This exercise uses calculated data for 9 crystals of three elements. The table gives net spin moments per atom, obtained with r2SCAN in VASP. The geometries used here come from an earlier relaxation with PBEsol. The calculations do not produce the mean atomic mass. That value is fixed by the composition of each crystal.

```
crystal            mean atomic mass (u)  net moment per atom (μB)
Mn9Ga2In (P-62m)                   62.4                     2.144
Fe7CoNi6 (P4/mmm)                  57.3                     1.796
GdScO3 (P3m1)                      50.0                     1.400
GdGa3B3 (R3m)                      57.0                     1.019
TlFe3Te3 (P6_3/m)                 107.8                     0.963
SrRuO3 (I4/mcm)                    47.3                     0.401
CaFe4Sb12 (Im-3)                  101.4                     0.118
KVO2 (C2/m)                        30.5                     0.000
Mn2ZnAu (P4/mmm)                   93.1                     0.000
```

Now we compare the mean atomic mass with the net spin moment per atom. In this table, no clear relation between them can be seen.